### Calculated minimum direct gap and electron affinity for sheets that contain selenium

This page lists the minimum direct gap and electron affinity of 9 sheets that contain selenium. I calculated all values with r2SCAN+rVV10 in VASP 6.6.1.

| crystal | form | minimum direct gap (eV) | electron affinity (eV) |
|---|---|---|---|
| HfTiSe2S2 | 2 layers | 0.4 | 5.534 |
| HfSe2 | 4 layers | 1.8 | 5.038 |
| Ge2Bi2Se5 | single layer | 0.9 | 4.769 |
| BiSbTe2Se | single layer | 1.2 | 4.405 |
| InSe | turned 180°, Se over Se | 1.7 | 4.375 |
| Al2SeS | single layer | 3.0 | 3.882 |
| GeSe | 2 layers | 1.5 | 3.546 |
| Ge2TeSe | 2 layers | 1.0 | 3.460 |
| Ge4TeSe3 | single layer | 1.3 | 3.311 |

I see no clear relation between electron affinity and minimum direct gap in this table.